Calculated effective hole mass and mean nearest-neighbour distance of crystals that contain tantalum

Here I collect 12 crystals that contain tantalum together with their effective hole mass and mean nearest-neighbour distance. All values come from my own PBEsol calculations in CP2K.

| crystal | hole mass (mₑ) | mean nearest-neighbour distance (Å) |
|---|---|---|
| Ba3SrTaNbO9 (P3m1) | 1.608 | 2.1735 |
| TaSn2BiO6 (R-3) | 0.542 | 2.1202 |
| LuTaPb2O6 (R3) | 0.992 | 2.0947 |
| Ca2Ta2O7 (Fd-3m) | 1.546 | 2.0429 |
| Li2TaNbO6 (R-3) | 1.778 | 1.9807 |
| ScTaO4 (P2_1/c) | 2.421 | 1.9789 |
| YTaO4 (I4_1/a) | 1.916 | 1.9472 |
| Ta2O5 (Cm) | 2.103 | 1.9265 |
| LuScTa2O8 (I-4m2) | 1.408 | 1.8877 |
| Ta2MoO8 (Cmm2) | 2.217 | 1.8807 |
| TaNb2VO10 (Cm) | 2.885 | 1.8585 |
| YTaGe2O8 (I-4m2) | 2.424 | 1.8354 |

Of the crystals in the table, TaNb2VO10 has the largest effective hole mass (2.885 mₑ) and TaSn2BiO6 the smallest (0.542 mₑ). As a rough rule, the larger the mean nearest-neighbour distance, the smaller the effective hole mass, with some exceptions. Compare Li2TaNbO6 and LuScTa2O8. The mean nearest-neighbour distance is 1.9807 Å for Li2TaNbO6 and 1.8877 Å for LuScTa2O8, the effective hole mass 1.778 mₑ and 1.408 mₑ. Here the crystal with the larger mean nearest-neighbour distance has the larger effective hole mass, contrary to the trend.